## Minimum direct gaps of crystals that contain antimony

Below are 10 crystals that contain antimony with their minimum direct gaps, calculated with rSCAN using VASP 6.6.1. All structures had been relaxed with PBE before these calculations. The mean atomic mass is set by the formula alone, not by the calculations.

| crystal | structure | minimum direct gap (eV) | mean atomic mass (u) |
|---|---|---|---|
| AlGaSbAs | R3m | 0.629 | 73 |
| AlGa4Sb5 | I-4m2 | 0.323 | 91 |
| GaAgSbCl | R3m | 0.731 | 84 |
| AlGa2Sb2P | Imm2 | 0.452 | 73 |
| Al2Ga3Sb3P2 | R3m | 0.325 | 69 |
| KNaNbSbO6 | Pmmm | 2.508 | 37 |
| Na2Sr6BiSbO12 | R-3 | 2.576 | 50 |
| GaSbN2 | P3m1 | 0.758 | 55 |
| InAlSb2 | R3m | 0.604 | 96 |
| Sr2AlSbO6 | Fm-3m | 2.450 | 42 |

The minimum direct gap is largest for Na2Sr6BiSbO12 (2.576 eV) and smallest for AlGa4Sb5 (0.323 eV). As a rule, a larger minimum direct gap comes with a lower mean atomic mass here, with some exceptions. The tendency does not hold for GaAgSbCl and Al2Ga3Sb3P2. With 0.731 eV, GaAgSbCl has a larger minimum direct gap than Al2Ga3Sb3P2 (0.325 eV), while its mean atomic mass, 84 u, is higher than that of Al2Ga3Sb3P2 (69 u). The mean minimum direct gap is 2.511 eV among the 3 crystals that contain oxygen and 0.546 eV among the others.